The table below lists the density of states near the Fermi level and formation energy of 13 crystals of space group C2/m, all of which were calculated with PBEsol in VASP 6.6.1.

\begin{tabular}{lrr}
\hline
crystal & DOS within 0.2 eV of the Fermi level (states/eV per atom) & formation energy (eV/atom) \\
\hline
SrAl2Ga2 & 0.25 & -0.3323 \\
ZrTiMo2C4 & 0.34 & -0.4983 \\
SiGeSn & 0.09 & 0.0704 \\
NaHfGa8 & 0.34 & -0.0927 \\
In3Ag2 & 0.35 & 0.0100 \\
Ti3Al2Ga & 0.86 & -0.4512 \\
In3Au2 & 0.39 & -0.1228 \\
Ti4MoN5 & 0.38 & -1.6572 \\
Al5Ag & 0.38 & -0.0064 \\
WSiGe & 0.17 & -0.2226 \\
TaPt2Te2Se4 & 0.69 & -0.3179 \\
Co2Cu & 0.90 & 0.1021 \\
AlAg & 0.23 & -0.0629 \\
\hline
\end{tabular}

In this table, the formation energy and the density of states near the Fermi level do not seem to be related in any clear way.